## Band gaps of selected crystals of space group Pmn2_1

Using GPAW at the GLLB-SC level, the band gaps were obtained for 9 crystals of space group Pmn2_1. They are listed below. Before these calculations, the structures were relaxed with r2SCAN. The mean atomic mass needs no calculation beyond the formula itself.

| crystal | band gap (eV) | mean atomic mass (u) |
|---|---|---|
| Pb2SeS | 1.1 | 131.36 |
| Mg2ZnCdHg2Te6 | 1.3 | 116.10 |
| CdCu2GeS4 | 1.6 | 55.05 |
| InAlN2 | 2.2 | 42.45 |
| Cd3WN4 | 2.2 | 72.14 |
| Zn2SeS | 2.7 | 60.45 |
| Al2AsP | 2.9 | 39.96 |
| Li2CdGeS4 | 4.1 | 40.90 |
| GaAlN2 | 4.6 | 31.18 |

On the whole, the band gap is smaller where the mean atomic mass is higher. Cd3WN4 and CdCu2GeS4 go against this: Cd3WN4 has the higher mean atomic mass (72.14 u against 55.05 u), yet its band gap is larger (2.2 eV against 1.6 eV). The mean band gap is 3.2 eV over the 3 crystals that contain aluminium and 2.2 eV over the remainder.